Calculations with HSE06, carried out in the unnamed plane-wave code, provide the minimum direct gaps of the 9 crystals of three elements listed below. Structural relaxation was carried out in advance with PBE, not with the method used for the values reported here. The mean atomic mass listed in the table is obtained from the formula and not from the calculations.

<table>
<tr><th>crystal</th><th>structure</th><th>mean atomic mass (u)</th><th>minimum direct gap (eV)</th></tr>
<tr><td>Al3GaO6</td><td>R3</td><td>25</td><td>6.45</td></tr>
<tr><td>ScGaO3</td><td>R32</td><td>33</td><td>5.47</td></tr>
<tr><td>Mg3ZnO4</td><td>P2/m</td><td>25</td><td>4.51</td></tr>
<tr><td>LiCoO2</td><td>R-3m</td><td>24</td><td>4.11</td></tr>
<tr><td>Mg4V2O9</td><td>P-3c1</td><td>23</td><td>3.49</td></tr>
<tr><td>HfTi3O8</td><td>C2/m</td><td>38</td><td>3.44</td></tr>
<tr><td>Ti2Sn3O10</td><td>Cmmm</td><td>41</td><td>3.32</td></tr>
<tr><td>LiAuO</td><td>I4/mmm</td><td>73</td><td>2.69</td></tr>
<tr><td>ScInN2</td><td>R-3m</td><td>47</td><td>2.43</td></tr>
</table>

The minimum direct gap ranges from 2.43 eV for ScInN2 to 6.45 eV for Al3GaO6. The minimum direct gap tends to decrease as the mean atomic mass increases. Crystals whose mean atomic mass is higher mostly show a smaller minimum direct gap. One exception is ScGaO3, compared with Mg4V2O9. Although the mean atomic mass of ScGaO3 is higher (33 u against 23 u), its minimum direct gap (5.47 eV) is larger than that of Mg4V2O9 (3.49 eV).